Crystals with the Heusler structure that contain cobalt: lattice parameter a, degree of spin polarisation near the Fermi level and Fermi velocity

Calculated lattice parameter a, degree of spin polarisation near the Fermi level and Fermi velocity are tabulated for 8 crystals with the Heusler structure that contain cobalt. Calculations were done with LDA in GPAW 26.7.0. Mean atomic masses are taken from the formulas, not from the calculations.

| crystal | mean atomic mass (u) | a (Å) | degree of spin polarisation (%) | mean Fermi velocity (×10⁵ m/s) |
|---|---|---|---|---|
| GaFeCo2 | 61 | 5.589 | 13 | 4.63 |
| MnCo2Si | 50 | 5.519 | 51 | 4.18 |
| NbAlCo2 | 59 | 5.834 | 3 | 2.24 |
| TiCo2Sn | 71 | 5.936 | 6 | 2.02 |
| MnGaCo2 | 61 | 5.590 | 84 | 1.88 |
| CrCo2Ge | 61 | 5.611 | 77 | 1.69 |
| MnGa2Co | 63 | 5.705 | 81 | 1.62 |
| CrGaCo2 | 60 | 5.601 | 95 | 1.25 |

Where the Fermi velocity is higher, the degree of spin polarisation near the Fermi level is usually lower. Against this trend, the degree of spin polarisation near the Fermi level of GaFeCo2 (13 %) is higher than that of NbAlCo2 (3 %), even though the Fermi velocity of GaFeCo2 (4.63 ×10⁵ m/s) is higher than that of NbAlCo2 (2.24 ×10⁵ m/s). CrGaCo2 has the highest degree of spin polarisation near the Fermi level in the table, at 95 %. NbAlCo2 has the lowest, at 3 %.